## Tabulated mean nearest-neighbour distance and formation energy of crystals that contain silver

Calculations with PBEsol in VASP provided the mean nearest-neighbour distance and formation energy of 10 crystals that contain silver, which are listed in the table below. The column with the mean atomic mass is derived from the formula and not from any calculation.

\begin{tabular}{lrrrr}
\hline
crystal & structure & mean nearest-neighbour distance (Å) & mean atomic mass (u) & formation energy (eV/atom) \\
\hline
Li2CuAgF4 & P-3m1 & 2.08 & 32.66 & -1.90 \\
Na2Li2AgBr2Cl3 & Imm2 & 2.68 & 43.39 & -1.47 \\
CaScAgN2 & R3m & 2.21 & 44.18 & -0.59 \\
NaAgB2Se4 & I422 & 2.26 & 58.55 & -0.22 \\
Ag6Br3N & Fm-3m & 2.43 & 90.09 & 0.23 \\
Ag2HgSnSe3S & Cm & 2.52 & 100.50 & -0.21 \\
In2Ag & antifluorite & 2.84 & 112.50 & -0.03 \\
LaAg2 & cubic Laves & 3.02 & 118.22 & -0.17 \\
NaYAg5Ir5 & Cmm2 & 2.64 & 134.36 & 0.18 \\
In3Ag5Au4 & P3m1 & 2.82 & 139.31 & -0.11 \\
\hline
\end{tabular}

The mean nearest-neighbour distance and the mean atomic mass tend to rise together: where the mean nearest-neighbour distance is larger, the mean atomic mass is mostly higher too. One counterexample is Na2Li2AgBr2Cl3, whose mean nearest-neighbour distance of 2.68 Å is larger than that of Ag6Br3N (2.43 Å). Its mean atomic mass of 43.39 u is nevertheless lower than the 90.09 u found for Ag6Br3N. In2Ag and NaYAg5Ir5 form a further exception: the larger mean nearest-neighbour distance belongs to In2Ag (2.84 Å compared with 2.64 Å), yet its mean atomic mass is lower (112.50 u compared with 134.36 u). Among these crystals, LaAg2 has the largest mean nearest-neighbour distance, at 3.02 Å, and Li2CuAgF4 the smallest, at 2.08 Å.